Calculated Fermi velocity, mean nearest-neighbour distance, density and formation energy, crystals that contain silver

Calculations with RPBE in VASP gave the Fermi velocity, mean nearest-neighbour distance, density and formation energy of 8 crystals that contain silver, which are listed in the table.

\begin{tabular}{lrrrrr}
\hline
crystal & structure & mean Fermi velocity (×10⁵ m/s) & mean nearest-neighbour distance (Å) & density (g/cm³) & formation energy (eV/atom) \\
\hline
TaAgIr2 & Heusler & 4.15 & 2.763 & 17.21 & -0.16 \\
TaCo2Ag & Heusler & 3.18 & 2.632 & 12.02 & 0.13 \\
TaAgRu2 & Heusler & 2.78 & 2.746 & 12.79 & 0.15 \\
GaAgSi & half-Heusler & 9.11 & 2.675 & 5.80 & 0.17 \\
TaAg & Cmmm & 5.46 & 2.782 & 13.09 & 0.37 \\
AgMo & Cmmm & 5.30 & 2.677 & 10.04 & 0.53 \\
AgW & Cmmm & 5.61 & 2.722 & 14.07 & 0.68 \\
AgRe & Cmmm & 5.66 & 2.722 & 14.76 & 0.71 \\
\hline
\end{tabular}

The mean nearest-neighbour distance ranged from 2.632 Å for TaCo2Ag to 2.782 Å for TaAg. In most pairs of crystals, the one with the higher density also had the larger mean nearest-neighbour distance. AgRe and TaAg did not fit this. The density of AgRe was higher (14.76 g/cm³ against 13.09 g/cm³), but its mean nearest-neighbour distance, 2.722 Å, was smaller than the 2.782 Å of TaAg. Volumes from RPBE are usually slightly larger than measured ones, which makes the densities slightly too low.